Computed minimum direct gaps for a set of crystals that contain sulfur

Calculations with r2SCAN, carried out in VASP 6.6.1, gave the minimum direct gaps of 13 crystals that contain sulfur shown in the table. The geometries used here were taken from earlier relaxations with PBE. The mean atomic mass column was determined from the composition alone and did not depend on the calculations.

```
crystal,mean atomic mass (u),minimum direct gap (eV)
Pb4Te2SeS (P2/m),149,0.900
Hf2TeS3 (Ima2),97,0.201
La2Se2S (P-6m2),94,1.835
ScTaPb2S6 (Fm-3m),83,0.432
Cd4SeS3 (Amm2),78,1.226
RuGeS (Pmn2_1),69,1.018
MgBe2Pb2S5 (C2/m),62,1.354
Zr2HfTiS8 (P-42m),55,0.933
Ga2CdS4 (I-4),54,2.523
MgZn6CdS8 (P-42m),49,2.484
Na4SnS4 (P-42_1c),38,2.562
NaS (P-62m),28,2.032
MgBeS4 (P2_1/c),27,2.423
```

When the crystals were compared pairwise, the one with the larger minimum direct gap usually had the lower mean atomic mass. The trend was broken by La2Se2S and Zr2HfTiS8: although the minimum direct gap was larger for La2Se2S (1.835 eV) than for Zr2HfTiS8 (0.933 eV), the mean atomic mass of La2Se2S was higher, at 94 u against 55 u. An additional deviation was observed between Ga2CdS4 and NaS. Compared with NaS, Ga2CdS4 showed a larger minimum direct gap (2.523 eV against 2.032 eV), while its mean atomic mass was higher (54 u against 28 u).